**Crystals of three elements: maximum atomic spin moment and formation energy**

Given below are maximum atomic spin moment and formation energy of 6 crystals of three elements, as calculated with r2SCAN using VASP. No calculation was needed for the mean atomic mass, which follows directly from the formula.

<table>
<tr><th>crystal</th><th>mean atomic mass (u)</th><th>max. spin moment of an atom (μB)</th><th>formation energy (eV/atom)</th></tr>
<tr><td>K2CuCl4 (P4/mmm)</td><td>41</td><td>0.53</td><td>−1.600</td></tr>
<tr><td>CrW2O9 (P4/mmm)</td><td>47</td><td>1.47</td><td>−1.873</td></tr>
<tr><td>Al2Ni5Pd (I4/mmm)</td><td>57</td><td>0.38</td><td>−0.430</td></tr>
<tr><td>Mn3BeSe4 (P-43m)</td><td>61</td><td>4.46</td><td>−0.874</td></tr>
<tr><td>V3MoSe8 (C2/m)</td><td>73</td><td>1.74</td><td>−0.705</td></tr>
<tr><td>FeRu2Bi (Heusler)</td><td>117</td><td>3.37</td><td>0.305</td></tr>
</table>

Where the mean atomic mass is higher, the formation energy is usually higher as well. Against this trend, the formation energy of CrW2O9 (−1.873 eV/atom) is lower than that of K2CuCl4 (−1.600 eV/atom), even though the mean atomic mass of CrW2O9 (47 u) is higher than that of K2CuCl4 (41 u).